## A table of crystals of two elements with their phonon-limited electron mobility at 300 K, Young's modulus, elastic constant C11 and elastic constant C12

For 12 crystals of two elements, the table gives the phonon-limited electron mobility at 300 K, Young's modulus, elastic constant C11 and elastic constant C12. These are calculated values, obtained with r2SCAN in VASP. Mobilities combine HSE06 bands (VASP) with GGA electron–phonon couplings (Quantum ESPRESSO).

| crystal | electron mobility at 300 K (cm²/(V s)) | Young's modulus (GPa) | C11 (GPa) | C12 (GPa) |
|---|---|---|---|---|
| SiC (zinc blende) | 2158.2 | 472 | 414.2 | 133.51 |
| BP (zinc blende) | 1508.4 | 392 | 363.6 | 73.57 |
| BeO (P4_2/mnm) | 429.3 | 340 | 345.3 | 135.50 |
| AlP (zinc blende) | 551.3 | 131 | 137.9 | 67.39 |
| InO (I4/mmm) | 703.8 | 73 | 119.1 | 109.50 |
| AlAs (zinc blende) | 479.3 | 113 | 117.6 | 56.12 |
| ZnS (zinc blende) | 438.2 | 90 | 103.2 | 63.76 |
| MgTe (rock salt) | 208.4 | 84 | 95.7 | 27.94 |
| AlSb (zinc blende) | 362.5 | 81 | 86.1 | 40.82 |
| CdTe (zinc blende) | 1178.6 | 38 | 51.7 | 35.04 |
| SiTe2 (I-42d) | 74.2 | 28 | 34.8 | −0.81 |
| SnS2 (I-42d) | 86.4 | 21 | 26.3 | 1.50 |

Of all the crystals in the table, SiC has the highest phonon-limited electron mobility at 300 K, 2158.2 cm²/(V s), and SiTe2 the lowest, 74.2 cm²/(V s). Crystals with a higher phonon-limited electron mobility at 300 K mostly have a higher elastic constant C11 as well. One exception: CdTe has a higher phonon-limited electron mobility at 300 K than BeO (1178.6 cm²/(V s) against 429.3 cm²/(V s)), while its elastic constant C11 is lower (51.7 GPa against 345.3 GPa). The series AlP 551.3 cm²/(V s), AlAs 479.3 cm²/(V s), AlSb 362.5 cm²/(V s) differs in one element only, taken from successive rows of one group. The phonon-limited electron mobility at 300 K falls at every step.